The table lists the lattice parameter c, volume per atom, Fermi velocity and density of states near the Fermi level of 8 crystals of space group R3m that contain boron, calculated with PBE in GPAW.

\begin{tabular}{lrrrr}
\hline
crystal & c (Å) & volume per atom (Å³) & mean Fermi velocity (×10⁵ m/s) & DOS within 0.2 eV of the Fermi level (states/eV per atom) \\
\hline
InBAsP & 19.60 & 19.620 & 3.9 & 0.211 \\
ZrNbSiB & 18.76 & 15.697 & 3.9 & 0.376 \\
NbSi2B & 19.50 & 13.944 & 5.3 & 0.417 \\
LiBTe2 & 21.60 & 23.776 & 3.4 & 0.303 \\
VSi2B & 19.13 & 12.554 & 4.6 & 0.453 \\
B2SbN & 16.04 & 12.172 & 4.1 & 0.193 \\
NbGe2B & 20.73 & 15.569 & 6.5 & 0.335 \\
NbVBC & 15.19 & 10.610 & 3.6 & 0.490 \\
\hline
\end{tabular}

The largest lattice parameter c is found for LiBTe2, the smallest lattice parameter c for NbVBC. The data show a general trend of lattice parameter c rising with volume per atom. ZrNbSiB deviates from this trend: its volume per atom (15.697 Å³) exceeds that of NbSi2B (13.944 Å³), yet its lattice parameter c (18.76 Å) is smaller than that of NbSi2B (19.50 Å).